Results for crystals that contain oxygen: transverse speed of sound and shear modulus

The following 8 crystals that contain oxygen are shown with transverse speed of sound and shear modulus. The calculations used MACE-MPA-0 and were run in MACE. The mean atomic mass is not a calculated result. It follows from the formula.

```
crystal       structure  transverse speed of sound (km/s)  shear modulus (GPa)  mean atomic mass (u)
ZrSiSn2O8          C2/m                              4.13                   99                 40.39
ScAlO3               R3                              4.98                   96                 23.99
BaSrNb2O6        P4/mmm                              3.46                   73                 50.68
Sc2Zn2AlGaO8         Pm                              3.69                   63                 31.81
HfSiN2O              Cm                              3.18                   59                 50.12
NaRu2BiO6        P4/mmm                              2.52                   45                 53.01
Mg6Al3GaO12          Cm                              3.65                   44                 22.20
Ga6O               R-3m                              2.09                   21                 62.05
```

The shear modulus and the transverse speed of sound tend to go together. A higher shear modulus usually comes with a higher transverse speed of sound. One exception is HfSiN2O against Mg6Al3GaO12. HfSiN2O has the higher shear modulus (59 GPa against 44 GPa), but its transverse speed of sound is lower: 3.18 km/s against 3.65 km/s. The shear modulus ranges from 21 GPa for Ga6O to 99 GPa for ZrSiSn2O8. The 3 crystals that contain gallium have a mean shear modulus of 43 GPa. The rest average 74 GPa. Some of these crystals exist only on paper. Calculations of this kind do not show which ones can be made.